Overview of the maximum shift of a host atom, outward shift of the neighbours and density of states near the Fermi level of point defects in crystals that contain indium

For 13 point defects in crystals that contain indium, I calculated the maximum shift of a host atom, outward shift of the neighbours and density of states near the Fermi level with PBE as implemented in the unnamed plane-wave code. The results are collected in the following table.

<table>
<tr><th>crystal</th><th>crystal structure</th><th>defect</th><th>max. shift of a host atom (Å)</th><th>mean outward shift of neighbours (Å)</th><th>DOS within 0.4 eV of the Fermi level (states/eV per atom)</th></tr>
<tr><td>MnIn2FeO6</td><td>P-6m2</td><td>In vacancy, cell of 29 atoms</td><td>0.383</td><td>0.3</td><td>0.235</td></tr>
<tr><td>Ta6In5</td><td>P6_3/mmc</td><td>In vacancy (next to 9 Ta), cell of 43 atoms</td><td>0.139</td><td>-0.1</td><td>0.620</td></tr>
<tr><td>In2Te3</td><td>Immm</td><td>Te vacancy (site 4 of 4), cell of 29 atoms</td><td>0.179</td><td>0.1</td><td>0.438</td></tr>
<tr><td>Ga2InAu2</td><td>P6_3/mmc</td><td>Au vacancy, cell of 29 atoms</td><td>0.310</td><td>-0.2</td><td>0.408</td></tr>
<tr><td>In3Ni2</td><td>P-3m1</td><td>In vacancy (6-fold site), cell of 29 atoms</td><td>0.238</td><td>0.1</td><td>0.427</td></tr>
<tr><td>Ga4In2Sb5P</td><td>Pm</td><td>Sb-on-In antisite (next to 1 P and 3 Sb), cell of 24 atoms</td><td>0.379</td><td>0.1</td><td>0.169</td></tr>
<tr><td>GaInAg9Bi</td><td>P3m1</td><td>Ag vacancy (next to 8 Ag, 1 Bi, 1 Ga and 2 In), cell of 35 atoms</td><td>0.187</td><td>0.0</td><td>0.326</td></tr>
<tr><td>Li2In2Ag</td><td>R3m</td><td>Li-on-Ag antisite, cell of 35 atoms</td><td>0.200</td><td>0.0</td><td>0.231</td></tr>
<tr><td>In5As4N</td><td>R3m</td><td>As vacancy (site 4 of 4), cell of 29 atoms</td><td>0.417</td><td>-0.2</td><td>0.144</td></tr>
<tr><td>In2Ni3S2</td><td>R-3m</td><td>In vacancy (6-fold site), cell of 27 atoms</td><td>0.138</td><td>0.1</td><td>0.507</td></tr>
<tr><td>GaInTe2</td><td>P4/mmm</td><td>In vacancy, cell of 31 atoms</td><td>0.043</td><td>0.0</td><td>0.419</td></tr>
<tr><td>Hf3InN4</td><td>Pm-3m</td><td>Hf vacancy, cell of 31 atoms</td><td>0.176</td><td>0.1</td><td>0.190</td></tr>
<tr><td>La4InGe4Sn</td><td>P4/m</td><td>Sn-on-Ge antisite, cell of 30 atoms</td><td>0.094</td><td>0.1</td><td>0.482</td></tr>
</table>

- I obtain the highest density of states near the Fermi level for the In vacancy in Ta6In5, with 0.620 states/eV per atom, and the lowest for the As vacancy in In5As4N, with 0.144 states/eV per atom.
- As a rule, though with some exceptions, I find a smaller maximum shift of a host atom for crystals whose density of states near the Fermi level is higher.
- The tendency does not hold for the Au vacancy in Ga2InAu2 and the Hf vacancy in Hf3InN4. The density of states near the Fermi level of the Au vacancy in Ga2InAu2 is higher (0.408 states/eV per atom, against 0.190 states/eV per atom for the Hf vacancy in Hf3InN4). Its maximum shift of a host atom is larger (0.310 Å, against 0.176 Å).